Calculated volume per atom and formation energy of crystals that contain silicon

We calculate the volume per atom and formation energy of 13 crystals that contain silicon. We use PBEsol and run the calculations in the unnamed code. The table below shows the results. The formula fixes the mean atomic mass. The calculations do not produce it.

```
crystal       structure  volume per atom (Å³)  mean atomic mass (u)  formation energy (eV/atom)
Cs2SiI5Br          I4mm                39.311                   112                       −1.11
Pd2Pt3Si3Ge2       Cmmm                14.671                   103                       −0.28
Ni3PdSi4             Pm                12.519                    49                       −0.58
ZrHfSi2          P2_1/m                16.978                    81                       −0.96
Ni3PtSi4           Amm2                12.089                    60                       −0.56
V2Mo2Si7Ge           Cm                13.113                    47                       −0.52
VSiGe              I4mm                13.377                    51                       −0.35
CoPdSi             Amm2                12.562                    64                       −0.48
HfWSi4             F222                14.472                    79                       −0.46
PdRu3Si3Ge           Pm                13.833                    71                       −0.56
SiGe2PbN4           I-4                13.339                    55                       −0.01
BaAuSi2Ge          I4mm                20.779                    93                       −0.47
Mg3ZnSiSnO8         R3m                10.482                    30                       −2.33
```

- As a rule, a larger volume per atom comes with a higher mean atomic mass. The rule is a tendency, not a law.
- An exception is V2Mo2Si7Ge against Ni3PtSi4. Its volume per atom is larger (13.113 Å³ against 12.089 Å³), yet its mean atomic mass is lower (47 u against 60 u).
- The volume per atom ranges from 10.482 Å³ for Mg3ZnSiSnO8 to 39.311 Å³ for Cs2SiI5Br.